For 10 crystals that contain gold, the shear modulus, volume per atom and minimum optical phonon frequency were calculated with UPET at the PET-MAD-S 1.6 level. The results are given in the table. Unlike the other quantities, the mean atomic mass follows from the composition alone and was not obtained from the calculations.

| crystal | structure | shear modulus (GPa) | mean atomic mass (u) | volume per atom (Å³) | min. optical phonon at Γ (cm⁻¹) |
|---|---|---|---|---|---|
| AlGaAu | half-Heusler | 28 | 98 | 18.5 | 149.6 |
| Li2GaAu | F-43m | 29 | 70 | 14.8 | 126.7 |
| AlAuSn2 | P-3m1 | 23 | 115 | 23.1 | 80.4 |
| CuAuSn2 | P-3m1 | 28 | 124 | 20.7 | 69.5 |
| Cu3AuSn4 | C2/m | 28 | 108 | 19.8 | 48.0 |
| AuPtSn8 | C222 | 22 | 134 | 24.8 | 45.3 |
| RbLiAu2 | P4/mmm | 12 | 122 | 23.1 | 44.6 |
| InCu2Au2Sn | I4mm | 23 | 126 | 17.9 | 37.9 |
| AuSn2Pb2 | Aea2 | 9 | 170 | 27.8 | 28.4 |
| Au2SnSe3 | Imm2 | 10 | 125 | 27.0 | 25.1 |

Where the volume per atom is larger, the shear modulus is mostly lower. CuAuSn2 goes against this: its volume per atom is larger than that of InCu2Au2Sn (20.7 Å³ against 17.9 Å³), yet its shear modulus is higher (28 GPa against 23 GPa). The shear modulus ranges from 9 GPa for AuSn2Pb2 to 29 GPa for Li2GaAu. When the crystals are divided according to whether they contain copper, mean shear moduli of 26 GPa (for the 3 that do) and 19 GPa (for the others) are found.